The band gaps of crystals of space group Imm2 from calculation

The band gaps reported here for 9 crystals of space group Imm2 are calculated values. I obtained them with PBEsol, as implemented in GPAW 26.7.0, and list them in the table. The crystal structures were relaxed beforehand with PBE. The mean atomic mass column requires no calculation, as it is determined by the formula of each crystal.

| crystal | mean atomic mass (u) | band gap (eV) |
|---|---|---|
| W3Si5Ge | 85.0 | 0.000 |
| In5Sb2As3 | 104.2 | 0.000 |
| TiCoRuSi6 | 41.8 | 0.000 |
| CoNiRuSi6 | 43.0 | 0.000 |
| YScAlN3 | 33.8 | 0.519 |
| Ga2InN3 | 49.4 | 0.575 |
| ScAlGaN3 | 30.6 | 1.551 |
| BaCaZr2O6 | 45.6 | 3.600 |
| BaHfAl2O6 | 46.6 | 3.808 |

Across this set, the band gap does not follow the mean atomic mass in any clear way. The mean band gap is 0.000 eV among the 3 crystals that contain silicon and 1.675 eV among those that do not.